Distance to the site's neighbours and change in volume per atom for a set of phosphorus-doped crystals

For 12 phosphorus-doped crystals, the distance to the site's neighbours and change in volume per atom were calculated with MACE-MPA-0, using MACE, and are collected in the table below.

```
crystal	crystal structure	defect	mean distance to neighbours (Å)	change in volume (%)
NbSnS2	P6_3/mmc	P-doped, cell of 32 atoms	2.50	-0.11
NbMnC	Pnc2	P-doped, cell of 24 atoms	2.35	3.56
Nb3Te	Pm-3n	P-doped, cell of 32 atoms	2.90	-1.78
SrAg4PbO4	C2	P-doped, cell of 30 atoms	2.30	3.39
Mg2Ge	antifluorite	P-doped, cell of 24 atoms	2.77	-1.59
TiSiC2	P3m1	P-doped, cell of 36 atoms	2.29	2.04
Ge	P6_3/mmc	P-doped, cell of 36 atoms	2.42	-0.82
SiC	P6_3mc	P-doped, cell of 32 atoms	2.15	3.32
Si11Sn	P3m1	P-doped, cell of 48 atoms	2.39	-0.55
Si7Ge	R3m	P-doped, cell of 32 atoms	2.37	-0.86
MoSi3C4	P3m1	P-doped, cell of 32 atoms	2.17	2.75
GaInAsN	P3m1	P-doped, cell of 32 atoms	2.45	-0.75
```

Of the crystals in the table, P-doped NbMnC has the largest change in volume per atom (3.56 %) and P-doped Nb3Te has the smallest change in volume per atom (-1.78 %). There is a general trend in the table. When the change in volume per atom is larger, the distance to the site's neighbours is in most cases smaller. The trend does not hold for P-doped NbSnS2 and P-doped Si7Ge. Although P-doped NbSnS2 has the larger change in volume per atom, -0.11 % compared with -0.86 %, its distance to the site's neighbours of 2.50 Å is larger than that of P-doped Si7Ge, 2.37 Å. The 4 crystals that contain carbon have a mean change in volume per atom of 2.92 %. For the others, the mean is -0.38 %.